Table: gap between filled and empty levels and maximum shift of a host atom for point defects in crystals that contain hafnium

The table below lists the gap between filled and empty levels and maximum shift of a host atom of 8 point defects in crystals that contain hafnium, which I calculated with PBE in VASP 6.6.1.

| crystal | crystal structure | defect | gap between filled and empty levels (eV) | max. shift of a host atom (Å) |
|---|---|---|---|---|
| Zr2HfGeS8 | P-42m | S vacancy (3-fold site), cell of 23 atoms | 0.914 | 1.0 |
| Ba2HfTiO6 | Amm2 | Li interstitial, cell of 31 atoms | 0.000 | 0.4 |
| SrHfMoO6 | F-43m | Li interstitial, cell of 37 atoms | 0.000 | 0.4 |
| HfGeSn2O8 | Pm | Sn vacancy (site 1 of 2), cell of 23 atoms | 0.000 | 0.3 |
| ZrHfO4 | P-4m2 | Hf interstitial, cell of 25 atoms | 0.700 | 0.2 |
| Zr3HfO8 | P-4m2 | Hf vacancy, cell of 47 atoms | 0.209 | 0.2 |
| HfTi3O8 | P2 | Li interstitial, cell of 25 atoms | 0.000 | 0.2 |
| HfTiO4 | I-4m2 | H interstitial, cell of 31 atoms | 0.856 | 0.1 |

Knowing the maximum shift of a host atom of a crystal in this table tells us little about its gap between filled and empty levels. Splitting the table into the 3 crystals that contain zirconium and the rest, I find mean values of gap between filled and empty levels of 0.608 eV and 0.171 eV.